## Calculated change in volume per atom, density of states near the Fermi level and distance to the site's neighbours of sulfur-doped crystals

For 6 sulfur-doped crystals, change in volume per atom, density of states near the Fermi level and distance to the site's neighbours were calculated with r2SCAN in the unnamed code and are tabulated below.

| crystal | crystal structure | defect | change in volume (%) | DOS within 0.4 eV of the Fermi level (states/eV per atom) | mean distance to neighbours (Å) |
|---|---|---|---|---|---|
| CaCuO2 | P4/mmm | S-doped, cell of 32 atoms | 4.6 | 0.2 | 2.091 |
| RuO2 | P4_2/mnm | S-doped, cell of 24 atoms | 3.9 | 0.6 | 2.133 |
| Ba2CuO3 | Immm | S-doped, cell of 30 atoms | 4.2 | 0.1 | 2.269 |
| Ta2CN | Cmc2_1 | S-doped, cell of 32 atoms | 2.6 | 0.5 | 2.381 |
| Hf2TiN3 | P2_1/m | S-doped, cell of 24 atoms | 4.2 | 0.4 | 2.437 |
| InP | rock salt | S-doped, cell of 32 atoms | 0.1 | 0.4 | 2.785 |

The change in volume per atom spans from 0.1 % for S-doped InP to 4.6 % for S-doped CaCuO2. Where the distance to the site's neighbours is larger, the change in volume per atom is usually smaller. One case against the tendency is S-doped Hf2TiN3 versus S-doped RuO2: distance to the site's neighbours 2.437 Å against 2.133 Å, but change in volume per atom 4.2 % against 3.9 %, so the change in volume per atom of S-doped Hf2TiN3 is larger. For the 3 entries that contain oxygen, the mean change in volume per atom comes to 4.2 %, compared with 2.3 % for the rest.